# Calculated degree of spin polarisation near the Fermi level, volume per atom and maximum atomic spin moment of crystals that contain iron

The degree of spin polarisation near the Fermi level, volume per atom and maximum atomic spin moment given here for 6 crystals that contain iron were obtained by calculation, with PBEsol as the method and VASP as the code.

```
crystal    structure  degree of spin polarisation (%)  volume per atom (Å³)  max. spin moment of an atom (μB)
FePd2Pt        F-43m                            17.61                  14.3                               3.2
MnFeCo2Ni       Fmm2                            14.81                  10.6                               2.2
Fe2Ni           Cmcm                            14.27                  10.9                               2.4
KFe2Sb2       I4/mmm                            10.93                  22.3                               2.1
MnFe3B2         Fmm2                             6.45                   8.6                               1.6
LiFeSO        P4/nmm                             1.03                  12.5                               3.5
```

Looking at the degree of spin polarisation near the Fermi level column, FePd2Pt stands at the top with 17.61 %, whereas LiFeSO, at 1.03 %, has the lowest degree of spin polarisation near the Fermi level of the table. The values for volume per atom and degree of spin polarisation near the Fermi level appear unrelated in this table.